**Degree of spin polarisation near the Fermi level and density of states near the Fermi level across crystals of four elements**

This memo reports degree of spin polarisation near the Fermi level and density of states near the Fermi level for 9 crystals of four elements. All values come from MS2 calculations in VASP. The crystal structures come from an earlier relaxation with r2SCAN.

| crystal | structure | degree of spin polarisation (%) | DOS within 0.2 eV of the Fermi level (states/eV per atom) |
|---|---|---|---|
| V3Pd3Pt2Ge2 | P3m1 | 10.18 | 0.73 |
| CaFeSbF | P4/nmm | 6.42 | 0.36 |
| Ba2CoMoO6 | Fm-3m | 99.88 | 0.47 |
| Nb2VCN2 | I4mm | 28.75 | 0.41 |
| Sr2TiRuO6 | P4/mmm | 63.31 | 0.16 |
| Sr2HfRuO6 | C2/m | 99.75 | 0.21 |
| TaV2MoO6 | R3 | 48.21 | 0.31 |
| Ti2FeCoSb2 | R3m | 96.43 | 0.42 |
| Ba2MnMoO6 | Fm-3m | 100.00 | 0.42 |

We see no clear trend linking the density of states near the Fermi level to the degree of spin polarisation near the Fermi level in these data.